The table lists 10 crystals of space group C2/m that contain sulfur together with their Poisson's ratio, longitudinal speed of sound, lattice parameter c and Young's modulus. All values were calculated with r2SCAN in the unnamed code.

| crystal | Poisson's ratio | longitudinal speed of sound (km/s) | c (Å) | Young's modulus (GPa) |
|---|---|---|---|---|
| Ti2NiS4 | 0.2561 | 6.441 | 5.87 | 143 |
| Al2NiS4 | 0.2883 | 6.479 | 5.95 | 111 |
| Ca2Mg4TeS5 | 0.2328 | 6.292 | 6.76 | 105 |
| Cd5PbS6 | 0.3046 | 4.394 | 6.78 | 89 |
| GeSnSeS3 | 0.2387 | 4.491 | 7.39 | 77 |
| CdPbS2 | 0.3091 | 3.886 | 6.92 | 74 |
| Ca2Mg4Te3S3 | 0.2430 | 4.766 | 7.32 | 71 |
| Ca2Mg4Te5S | 0.2541 | 4.440 | 7.31 | 71 |
| CdPb5S6 | 0.2883 | 3.579 | 7.24 | 71 |
| Ca6Ge2SO | 0.2889 | 5.313 | 7.04 | 64 |

Look at the column for the Young's modulus. Its largest entry, 143 GPa, is that of Ti2NiS4. Its smallest entry, 64 GPa, is that of Ca6Ge2SO. The Young's modulus and the lattice parameter c are roughly opposed here. A higher Young's modulus generally comes with a smaller lattice parameter c. GeSnSeS3 and Ca6Ge2SO run against this tendency. Although GeSnSeS3 has the higher Young's modulus (77 GPa, compared with 64 GPa for Ca6Ge2SO), its lattice parameter c of 7.39 Å is larger than the 7.04 Å of Ca6Ge2SO.